Crystals that contain selenium compared by minimum optical phonon frequency and mean nearest-neighbour distance

The table lists the minimum optical phonon frequency and mean nearest-neighbour distance of 11 crystals that contain selenium, calculated with r2SCAN in the unnamed code. The formula alone fixes the mean atomic mass, so it is not a calculated result.

| crystal | structure | min. optical phonon at Γ (cm⁻¹) | mean nearest-neighbour distance (Å) | mean atomic mass (u) |
|---|---|---|---|---|
| Zn4SeS3 | P-43m | 84.45 | 2.3540 | 55 |
| Li2PdSe2 | Immm | 31.22 | 2.4925 | 56 |
| Mg2AlCuSe4 | I-42m | 67.88 | 2.4503 | 57 |
| Mg2GeSnSe6 | R3 | 69.46 | 2.6047 | 71 |
| NbCu3Se4 | P-43m | 76.53 | 2.4480 | 75 |
| Mg2Cd2TeSe3 | P3m1 | 29.41 | 2.6272 | 80 |
| MgCd2Se3 | Cc | 37.35 | 2.6003 | 81 |
| BeCdTeSe | Pmm2 | 67.16 | 2.4462 | 82 |
| CdGeSe2 | P4/mmm | -123.66 | 2.8243 | 86 |
| Cd5TeSeS3 | R3m | 22.41 | 2.5900 | 86 |
| Zn2Hg3Pb3Se8 | Cmm2 | -30.83 | 2.6086 | 124 |

A higher minimum optical phonon frequency tends to go with a smaller mean nearest-neighbour distance. Mg2GeSnSe6 breaks the pattern relative to Li2PdSe2. Its minimum optical phonon frequency is higher (69.46 cm⁻¹ against 31.22 cm⁻¹), and still its mean nearest-neighbour distance is larger (2.6047 Å against 2.4925 Å). The mean nearest-neighbour distance ranges from 2.3540 Å for Zn4SeS3 to 2.8243 Å for CdGeSe2. Check the table for negative frequencies first. Each one represents an imaginary mode, and a single imaginary mode is enough to show that the structure is unstable in this form.